### Calculated effective hole mass and volume per atom for crystals of space group P3m1 that contain phosphorus

I ran PBEsol calculations in ABINIT 10.8.3 for 16 crystals of space group P3m1 that contain phosphorus and collected their effective hole mass and volume per atom in the table below.

\begin{tabular}{lrr}
\hline
crystal & hole mass (mₑ) & volume per atom (Å³) \\
\hline
AlGa5P6 & 0.2 & 20.22 \\
Al2BAs2P & 0.2 & 18.95 \\
B3Sb2P & 0.2 & 15.70 \\
Al2GaAsP2 & 0.3 & 21.14 \\
GaAlP2 & 0.3 & 20.36 \\
Al2BP3 & 0.3 & 17.43 \\
Al2InAsP2 & 0.2 & 22.80 \\
ScAlP2 & 2.3 & 22.89 \\
Al6SbAs4P & 0.3 & 23.38 \\
Al6As5P & 0.3 & 22.47 \\
GaBPN & 0.4 & 11.72 \\
AlGa5As2P4 & 0.2 & 21.25 \\
AlGa2As2P & 0.1 & 21.89 \\
Ga2AsP & 0.2 & 21.37 \\
GaInP2 & 0.2 & 22.73 \\
SrZn2AsP & 0.2 & 20.79 \\
\hline
\end{tabular}

Of all entries, Al6SbAs4P comes out with the largest volume per atom (23.38 Å³). The smallest volume per atom is that of GaBPN, at 11.72 Å³. Set side by side, the volumes per atom and effective hole masses of these crystals show no clear pattern. For ScAlP2 I get a volume per atom of 22.89 Å³ and for Al6As5P one of 22.47 Å³, so nearly the same. Their effective hole masses, 2.3 mₑ and 0.3 mₑ, are clearly apart.